Notes on point defects in crystals that contain ruthenium: change in volume per atom and distance to the site's neighbours

The table below covers 10 point defects in crystals that contain ruthenium. Its columns give the change in volume per atom and distance to the site's neighbours. None of these values was measured. They come from PET-OMat-S calculations in UPET 0.3.1.

```json
[
  {"crystal": "Co3RuSi4", "crystal structure": "R3", "defect": "25% Bi", "change in volume (%)": 20.02, "mean distance to neighbours (Å)": 2.881},
  {"crystal": "Sr2TiRuO6", "crystal structure": "I4/m", "defect": "16.7% F", "change in volume (%)": 2.77, "mean distance to neighbours (Å)": 2.184},
  {"crystal": "Al4Co3Ni2Ru3", "crystal structure": "P2/m", "defect": "16.7% Pd", "change in volume (%)": 1.76, "mean distance to neighbours (Å)": 2.551},
  {"crystal": "Al6Ni3PtRu2", "crystal structure": "P4/mmm", "defect": "Ag-doped, cell of 48 atoms", "change in volume (%)": 0.61, "mean distance to neighbours (Å)": 2.800},
  {"crystal": "Li2RuSb2", "crystal structure": "Cmcm", "defect": "12.5% Sn", "change in volume (%)": 0.07, "mean distance to neighbours (Å)": 3.076},
  {"crystal": "Al4NiIr2Ru", "crystal structure": "R-3m", "defect": "25% Fe", "change in volume (%)": -0.09, "mean distance to neighbours (Å)": 2.589},
  {"crystal": "Al6CoRh3Ru2", "crystal structure": "Pmmm", "defect": "8.33% Fe", "change in volume (%)": -0.40, "mean distance to neighbours (Å)": 2.557},
  {"crystal": "Hf3Ru3As2P", "crystal structure": "P-6", "defect": "Si-doped, cell of 27 atoms", "change in volume (%)": -0.61, "mean distance to neighbours (Å)": 2.571},
  {"crystal": "NbRu2Mo", "crystal structure": "P4/mmm", "defect": "V-doped, cell of 32 atoms", "change in volume (%)": -0.95, "mean distance to neighbours (Å)": 2.757},
  {"crystal": "NiRuSi2", "crystal structure": "P2_1", "defect": "25% Fe", "change in volume (%)": -2.37, "mean distance to neighbours (Å)": 2.596}
]
```

The distance to the site's neighbours spans a range from 2.184 Å for Sr2TiRuO6 with 16.7% F to 3.076 Å for Li2RuSb2 with 12.5% Sn. There is no clear link between the change in volume per atom and the distance to the site's neighbours here.